Calculated with PET-MAD-S 1.6+D3(BJ) in UPET 0.3.1: formation energy and mean nearest-neighbour distance of 8 crystals that contain gallium. Mean atomic masses come from the formulas, not from the calculations.

| crystal | structure | formation energy (eV/atom) | mean atomic mass (u) | mean nearest-neighbour distance (Å) |
|---|---|---|---|---|
| Al3GaSb4 | R3m | -0.220 | 79.7 | 2.66 |
| LiGaTe2 | I-42d | -0.750 | 83.0 | 2.65 |
| Ga5InAs6 | P3m1 | -0.402 | 76.1 | 2.46 |
| AlGaAsP | I2_12_12_1 | -0.560 | 50.7 | 2.39 |
| Ga3InP4 | P3m1 | -0.444 | 56.0 | 2.37 |
| Ga4SeS3 | P3m1 | -0.800 | 56.8 | 2.36 |
| Ga5AsP4 | R3m | -0.498 | 54.7 | 2.35 |
| AlGa6InN8 | Cm | -0.748 | 42.0 | 1.94 |

Of all entries, Al3GaSb4 shows the largest mean nearest-neighbour distance (2.66 Å) and AlGa6InN8 the smallest (1.94 Å). Sorting by mean atomic mass brings out a trend. A higher mean atomic mass generally means a larger mean nearest-neighbour distance. Against the trend, Ga4SeS3 has a higher mean atomic mass than AlGaAsP, 56.8 u against 50.7 u, and a mean nearest-neighbour distance that is smaller, 2.36 Å against 2.39 Å.